## Calculated minimum direct gap, mean nearest-neighbour distance, effective electron mass and formation energy of crystals that contain indium

Listed in the table are the minimum direct gap, mean nearest-neighbour distance, effective electron mass and formation energy of 10 crystals that contain indium, computed with r2SCAN+D3(BJ) using the VASP 6.6.1 code.

| crystal | minimum direct gap (eV) | mean nearest-neighbour distance (Å) | electron mass (mₑ) | formation energy (eV/atom) |
|---|---|---|---|---|
| In2Te5 (Cmc2_1) | 1.2 | 2.81 | 0.3 | −0.31 |
| In2TeSe (C2/m) | 1.0 | 2.75 | 0.2 | −0.52 |
| In8Te4Se3S (P3m1) | 0.4 | 2.73 | 0.1 | −0.54 |
| In8TeSe4S3 (P3m1) | 0.6 | 2.63 | 0.1 | −0.65 |
| GaInTeSe (P-6m2) | 0.7 | 2.60 | 0.1 | −0.54 |
| In4SeS3 (P1) | 1.9 | 2.57 | 0.3 | −0.72 |
| Ga3InSe4 (P3m1) | 1.1 | 2.50 | 0.1 | −0.66 |
| GaInS2 (P6_3mc) | 1.5 | 2.43 | 0.2 | −0.75 |
| In2Ge4O11 (P-1) | 1.6 | 1.78 | 0.3 | −1.68 |
| InB6N7 (Fmm2) | 3.9 | 1.48 | 0.5 | −0.98 |

The mean nearest-neighbour distance is largest for In2Te5 (2.81 Å) and smallest for InB6N7 (1.48 Å). If you sort the table by formation energy, you will find that a higher formation energy generally means a larger mean nearest-neighbour distance. One exception is worth pointing out: GaInTeSe has a higher formation energy than In8TeSe4S3 (−0.54 eV/atom against −0.65 eV/atom), but its mean nearest-neighbour distance is smaller, 2.60 Å compared with 2.63 Å.